Comparing formation energy and volume per atom across crystals of three elements

This table covers 13 crystals of three elements. For each one it gives the formation energy and volume per atom. We calculated these with SevenNet-0+D3(BJ), using SevenNet 0.13.0.

| crystal | formation energy (eV/atom) | volume per atom (Å³) |
|---|---|---|
| Al5Sb4As (Imm2) | -0.1567 | 27.7 |
| Ga5As4P (R3m) | -0.3268 | 22.3 |
| In2TeSe (P3m1) | -0.3687 | 32.4 |
| In2SeS (P-6m2) | -0.5478 | 27.7 |
| MgB2Cl8 (P-3m1) | -1.2261 | 24.7 |
| LiBiO3 (R-3) | -1.3130 | 12.5 |
| MgSiN2 (Pna2_1) | -1.3524 | 10.6 |
| NbCuO3 (R-3c) | -1.8296 | 11.2 |
| SiCO4 (C222_1) | -1.8871 | 10.2 |
| LaBiO3 (Pmm2) | -2.2893 | 18.2 |
| NbGaO4 (C2/m) | -2.3001 | 12.8 |
| ZrTiO4 (P2/c) | -3.2088 | 13.1 |
| YAlO3 (cubic perovskite) | -3.3472 | 10.1 |

The formation energy is highest for Al5Sb4As, at -0.1567 eV/atom. It is lowest for YAlO3, at -3.3472 eV/atom. The formation energy and the volume per atom tend to rise together. A crystal with a higher formation energy usually has a larger volume per atom too. An exception is MgSiN2. Its formation energy is higher than that of ZrTiO4, at -1.3524 eV/atom against -3.2088 eV/atom. Its volume per atom is smaller, though, at 10.6 Å³ against 13.1 Å³. We split the table into two groups. The 7 crystals that contain oxygen have a mean formation energy of -2.3107 eV/atom. The others average -0.6631 eV/atom.